Each row is one of 18 crystals that contain oxygen, and the columns give the band gap and effective electron mass. The numbers are calculated, using r2SCAN+D3(BJ) as implemented in VASP. The geometry of each crystal comes from an earlier relaxation with r2SCAN.

| crystal | structure | band gap (eV) | electron mass (mₑ) |
|---|---|---|---|
| Zn3CdO4 | Pmm2 | 0.680 | 0.131 |
| Zn3CdO4 | Cm | 0.752 | 0.143 |
| HgSiO3 | R32 | 0.598 | 0.199 |
| ZnGa2In2CdO8 | Pm | 1.467 | 0.207 |
| MgZn2CdO4 | Pm | 1.194 | 0.217 |
| MgZn4O5 | R-3m | 2.039 | 0.248 |
| SiGeSn2O8 | Pmmm | 1.812 | 0.253 |
| MgAlInO4 | Imma | 3.381 | 0.324 |
| SrCaSn2O6 | Pmma | 2.684 | 0.359 |
| Mg2GeSnO6 | Cc | 2.700 | 0.386 |
| Mg2GeO4 | P-3m1 | 4.275 | 0.398 |
| RbZnCO3F | P-6m2 | 1.679 | 0.409 |
| KNaSb2O6 | R3 | 3.430 | 0.425 |
| RbCdCO3F | P-6m2 | 2.383 | 0.425 |
| LuBO3 | R-3c | 5.716 | 0.470 |
| RbCaCO3F | P-6m2 | 4.962 | 0.567 |
| Si2GeSnO8 | P3 | 3.630 | 0.594 |
| CaCO3 | Pnma | 5.449 | 1.310 |

The effective electron mass is largest for CaCO3 (1.310 mₑ) and smallest for Zn3CdO4 (Pmm2) (0.131 mₑ). The band gap and the effective electron mass mostly go up together here. Where the band gap is larger, the effective electron mass is usually larger too. Not every pair fits. For MgAlInO4 the band gap is 3.381 eV and for RbZnCO3F it is 1.679 eV, so MgAlInO4 is ahead there. Its effective electron mass, however, is smaller: 0.324 mₑ for MgAlInO4, 0.409 mₑ for RbZnCO3F.